Below are 8 crystals of three elements. For each one the effective electron mass and density were calculated with LDA, using CP2K 2026.2.

| crystal | electron mass (mₑ) | density (g/cm³) |
|---|---|---|
| In4Si3O12 (I-43d) | 0.29 | 5.396 |
| TiSiO4 (Cmmm) | 0.81 | 4.361 |
| K7NaS4 (P-43m) | 0.35 | 1.956 |
| B2SbP (P-4m2) | 0.31 | 5.111 |
| MgSiN2 (Pna2_1) | 0.38 | 3.184 |
| Mg3HgF8 (Pmmm) | 0.64 | 4.796 |
| GeSnO2 (P4mm) | 0.24 | 6.235 |
| SnSeS (P3m1) | 0.28 | 5.523 |

Of all the crystals, GeSnO2 has the highest density. It is 6.235 g/cm³. At the other end stands K7NaS4, with 1.956 g/cm³. Crystals with a higher density mostly have a smaller effective electron mass.

Compare TiSiO4 and K7NaS4. The density is higher for TiSiO4, 4.361 g/cm³ against 1.956 g/cm³. Still, the effective electron mass of TiSiO4 is larger, 0.81 mₑ against 0.35 mₑ. The mean density is 5.331 g/cm³ for the 3 crystals that contain oxygen. For the others it is 4.114 g/cm³.